For 10 crystals of space group R-3m, we calculated the lattice parameter a, linear thermal expansion coefficient at 300 K, minimum direct gap and Young's modulus with LDA, using VASP, and gathered the results in the table.

<table>
<tr><th>crystal</th><th>a (Å)</th><th>linear thermal expansion at 300 K (×10⁻⁶/K)</th><th>minimum direct gap (eV)</th><th>Young's modulus (GPa)</th></tr>
<tr><td>NaCoO2</td><td>2.8612</td><td>9.26</td><td>0.9</td><td>254.83</td></tr>
<tr><td>ZnGeN2</td><td>2.9341</td><td>11.67</td><td>1.1</td><td>286.82</td></tr>
<tr><td>NaRhO2</td><td>3.0949</td><td>10.32</td><td>1.4</td><td>194.15</td></tr>
<tr><td>CuScO2</td><td>3.1733</td><td>1.62</td><td>2.2</td><td>129.20</td></tr>
<tr><td>NaInO2</td><td>3.2128</td><td>13.05</td><td>2.2</td><td>160.93</td></tr>
<tr><td>Sr2NCl</td><td>3.8069</td><td>14.31</td><td>1.6</td><td>88.81</td></tr>
<tr><td>NaYS2</td><td>3.8992</td><td>16.04</td><td>2.9</td><td>85.52</td></tr>
<tr><td>Ba2NCl</td><td>3.9985</td><td>12.39</td><td>0.7</td><td>56.73</td></tr>
<tr><td>NaYSe2</td><td>4.0479</td><td>17.29</td><td>2.6</td><td>71.56</td></tr>
<tr><td>Ca2PI</td><td>4.1913</td><td>16.89</td><td>1.6</td><td>64.10</td></tr>
</table>

Here linear thermal expansion coefficient at 300 K and lattice parameter a go hand in hand. Where the linear thermal expansion coefficient at 300 K is larger, the lattice parameter a is usually larger too. Compare ZnGeN2 with CuScO2. ZnGeN2 has a larger linear thermal expansion coefficient at 300 K, 11.67 ×10⁻⁶/K against 1.62 ×10⁻⁶/K, and still its lattice parameter a, at 2.9341 Å, is smaller than that of CuScO2, at 3.1733 Å.

The comparison of Sr2NCl with Ba2NCl also goes against the trend. The linear thermal expansion coefficient at 300 K of Sr2NCl is larger (14.31 ×10⁻⁶/K versus 12.39 ×10⁻⁶/K), while its lattice parameter a (3.8069 Å) is smaller than that of Ba2NCl (3.9985 Å). Split the table in two. The 4 crystals that contain oxygen average 8.56 ×10⁻⁶/K in linear thermal expansion coefficient at 300 K, the others 14.77 ×10⁻⁶/K. No crystal in the table exceeds the linear thermal expansion coefficient at 300 K of NaYSe2, at 17.29 ×10⁻⁶/K, and none falls below that of CuScO2, at 1.62 ×10⁻⁶/K.